This table covers 11 crystals that contain oxygen. For each of them it gives the formation energy, volume per atom and band gap. The values come from PBE calculations run in Quantum ESPRESSO 7.5.

```
crystal             formation energy (eV/atom)  volume per atom (Å³)  band gap (eV)
Ba3HfSn2O9 (P-3m1)                      −2.578                 14.70           2.26
LaGaO3 (R-3c)                           −2.646                 12.18           3.36
ZrHfTiSiO8 (Pmm2)                       −3.037                 17.91           2.98
CaMoPb2O6 (Fm-3m)                       −1.815                 14.53           1.72
Mg2HfTiO6 (Fm-3m)                       −2.549                 12.41           1.14
WMoO5 (I4mm)                            −1.861                 17.89           0.00
IrRuO4 (Cmmm)                           −0.917                 10.78           0.00
AlGa2P3O12 (C2)                         −2.272                 13.57           4.66
LaAl2BiO6 (P4/mmm)                      −2.625                 11.03           2.90
Zr3HfO8 (Immm)                          −3.420                 13.00           3.62
SrPt3O4 (Pm-3n)                         −1.025                 12.99           0.00
```

The formation energies and the volumes per atom of these crystals appear unrelated.

Known property of PBE: its band gaps are usually smaller than measured ones.